**Results of a calculation of maximum gap near the Fermi level and maximum atomic spin moment for point defects in crystals that contain magnesium**

The following table gives calculated values of maximum gap near the Fermi level and maximum atomic spin moment for 9 point defects in crystals that contain magnesium. The calculations were carried out in VASP at the revTPSS level. As a preliminary step, the crystal structures had been relaxed with r2SCAN, and these structures were then used unchanged.

```
crystal    crystal structure                             defect  max. gap near the Fermi level (eV)  max. spin moment of an atom (μB)
MgNiO2                  R-3m   H interstitial, cell of 29 atoms                               0.638                              1.58
Mg2SiGeN4                I-4       Si vacancy, cell of 39 atoms                               1.768                              0.55
MgZnO2                  P3m1                            8.33% N                               1.026                              0.47
Mg3TeSeS                Imm2         As-doped, cell of 30 atoms                               1.628                              0.32
Mg2SeS                 P-4m2         Sb-doped, cell of 32 atoms                               1.587                              0.27
MgGeN2                  R-3m         Ag-doped, cell of 28 atoms                               1.534                              0.25
MgTe                wurtzite         As-doped, cell of 36 atoms                               2.589                              0.22
MgO2                    Pa-3  Li interstitial, cell of 25 atoms                               2.299                              0.14
MgH2                    Pbcn        H vacancy, cell of 23 atoms                               2.179                              0.04
```

Crystals with a larger maximum gap near the Fermi level tend to have a smaller maximum atomic spin moment, although the trend is not strict. Not all crystals follow the trend, as the Si vacancy in Mg2SiGeN4 and Ag-doped MgGeN2 show. The maximum gap near the Fermi level is larger for the Si vacancy in Mg2SiGeN4 (1.768 eV versus 1.534 eV), but the maximum atomic spin moment of the Si vacancy in Mg2SiGeN4, 0.55 μB, is larger than that of Ag-doped MgGeN2, 0.25 μB.

Within the table, the H interstitial in MgNiO2 has the largest maximum atomic spin moment, at 1.58 μB, while the H vacancy in MgH2 has the smallest, at 0.04 μB. Splitting the table into the 3 crystals that contain oxygen and the rest, we obtain mean maximum atomic spin moment values of 0.73 μB and 0.28 μB, respectively.